The table lists the elastic constant C13 and refractive index of 12 crystals of space group R-3m. All values were calculated with PBEsol in VASP 6.6.1. Not every crystal here has been made. Calculations of this kind cannot tell which ones can be.

```
crystal     C13 (GPa)  long-wavelength refractive index
HfSi5N8        119.60                              2.50
Y2ScGaN4        97.37                              3.22
MgSnN2          57.12                              2.58
K2SrC2O6        29.20                              1.60
LiRhO2          76.70                              2.73
Zn2GaIn3O8     103.51                              2.16
Sr2BIN2         28.20                              2.01
Cs2BrCl         11.35                              1.61
RbNaI2O8         6.48                              1.67
Ba2AuClO2       32.61                              1.95
AlAgO2          73.51                              2.44
Tl2BrCl         20.02                              2.24
```

HfSi5N8 has the highest elastic constant C13 in the table, 119.60 GPa. RbNaI2O8 has the lowest elastic constant C13, 6.48 GPa. As a rule, the refractive index is higher where the elastic constant C13 is higher. The rule is not strict. Not every pair fits. For Zn2GaIn3O8 the elastic constant C13 is 103.51 GPa and the refractive index is 2.16. For MgSnN2 they are 57.12 GPa and 2.58. The refractive index of Zn2GaIn3O8 is lower, although its elastic constant C13 is higher. Likewise, the elastic constant C13 of Ba2AuClO2, 32.61 GPa, is higher than that of Tl2BrCl, 20.02 GPa. The refractive index of Ba2AuClO2 is lower, however: 1.95 compared with 2.24.